### Crystals of three elements, with calculated band gap and electronic permittivity

The table below lists band gap and electronic permittivity for 10 crystals of three elements, calculated with r2SCAN+D3(BJ) in the unnamed code. The structures used were those relaxed previously with PBE+D3(BJ), a separate method. The mean atomic mass in the table is not a result of the calculations. It follows directly from the chemical formula.

```
crystal    structure  mean atomic mass (u)  band gap (eV)  electronic relative permittivity
BiAsF10         P4/m                    39           2.94                              2.22
Sc2Br3F3          R3                    48           3.43                              3.10
Sc2Br3Cl3         R3                    54           3.45                              3.57
Sc2I3Br3          R3                    89           2.39                              4.51
HfNCl           R-3m                    76           2.48                              4.86
Sc2H3Br3         R32                    42           2.24                              5.86
Sn2SeS3         P3m1                    69           0.91                              7.99
SnSeS           P3m1                    77           1.04                              8.86
WMoS4          P-6m2                    68           0.90                             11.75
WMoSe4         P-6m2                    99           0.90                             13.02
```

A higher electronic permittivity mostly goes together with a smaller band gap in this table. One departure from this concerns Sc2Br3Cl3 and BiAsF10. Although the electronic permittivity of Sc2Br3Cl3 is higher, at 3.57 against 2.22, its band gap is larger, at 3.45 eV against 2.94 eV. Averaged over the 3 crystals that contain sulfur, the band gap is 0.95 eV, against 2.55 eV for the remaining crystals.